For 9 crystals of four elements, the formation energy, Young's modulus and elastic constant C12 were obtained from BEEF-vdW calculations in VASP and are collected in the following table.

| crystal | formation energy (eV/atom) | Young's modulus (GPa) | C12 (GPa) |
|---|---|---|---|
| Sr2NbAlO6 (Fm-3m) | -3.09 | 257 | 106.4 |
| Ca2NbAlO6 (Fm-3m) | -3.04 | 255 | 105.0 |
| NbAlPb2O6 (Fm-3m) | -2.22 | 222 | 124.8 |
| BaBiAsO6 (P312) | -1.59 | 94 | 81.9 |
| CaBiAsO6 (P312) | -1.57 | 118 | 98.1 |
| Mg2Al2Te2S3 (P-3m1) | -1.04 | 34 | 26.1 |
| MgSnPbS3 (P3m1) | -0.82 | 76 | 38.5 |
| AlGaIn2Sb4 (P-4m2) | -0.12 | 55 | 17.2 |
| MgSn3C4N8 (R-3m) | -0.04 | 64 | 35.0 |

The highest elastic constant C12 in the table is found for NbAlPb2O6 (124.8 GPa), and the lowest for AlGaIn2Sb4 (17.2 GPa). Crystals with a higher Young's modulus tend to have a higher elastic constant C12 as well. This tendency does not hold for Sr2NbAlO6 and NbAlPb2O6. Although Sr2NbAlO6 has the higher Young's modulus of the two (257 GPa against 222 GPa), its elastic constant C12, 106.4 GPa, is lower than that of NbAlPb2O6, 124.8 GPa.